# Calculated electron affinity, ionisation energy and band gap of films with (100) faces

For 14 films with (100) faces, the table reports the electron affinity, ionisation energy and band gap as calculated with RPBE in SIESTA. A separate method, PBE, supplies the relaxed crystal structures used here.

| crystal | crystal structure | film | electron affinity (eV) | ionisation energy (eV) | band gap (eV) |
|---|---|---|---|---|---|
| Ga3As2N(100) | I-4m2 | 3.8 Å | 4.14 | 4.5 | 0.348 |
| Ge5C(100) | Imm2 | 3.8 Å | 3.84 | 4.6 | 0.748 |
| In5AsP4(100) | Imm2 | 6.4 Å | 4.19 | 4.9 | 0.755 |
| KMgAs(100) | P4/nmm | 11.4 Å | 2.27 | 3.2 | 0.960 |
| Al4GaAs5(100) | Imm2 | 8.1 Å | 3.84 | 5.1 | 1.277 |
| Ga2InAs3(100) | I-4m2 | 4.2 Å | 3.53 | 4.9 | 1.364 |
| Ga2In3As2P3(100) | Imm2 | 4.1 Å | 3.61 | 5.0 | 1.383 |
| AlGaS3(100) | C2/m | 15.1 Å | 4.43 | 6.1 | 1.648 |
| SnSiO4(100) | P-42_1m | 9.1 Å | 5.38 | 7.1 | 1.765 |
| Ga2O3(100) | C2/m | 18.2 Å | 4.81 | 6.9 | 2.049 |
| YTaO4(100) | P2_1 | 5.2 Å | 3.37 | 6.4 | 3.006 |
| LiGeBO4(100) | I-4 | 9.1 Å | 3.60 | 7.0 | 3.355 |
| ZrO2(100) | Pca2_1 | 13.3 Å | 3.26 | 6.9 | 3.640 |
| SiO2(100) | C222_1 | 4.4 Å | 2.76 | 8.3 | 5.531 |

- The table shows a tendency for the band gap to be larger when the ionisation energy is higher.
- SnSiO4(100) runs against this trend. Its ionisation energy is higher than that of ZrO2(100) (7.1 eV against 6.9 eV), yet its band gap is smaller (1.765 eV against 3.640 eV).
- Another exception appears with KMgAs(100) and Ge5C(100). Although Ge5C(100) has the higher ionisation energy, 4.6 eV compared with 3.2 eV for KMgAs(100), its band gap of 0.748 eV is smaller than that of KMgAs(100), which is 0.960 eV.
- The 6 crystals that contain oxygen have a mean ionisation energy of 7.1 eV, the others a mean of 4.8 eV.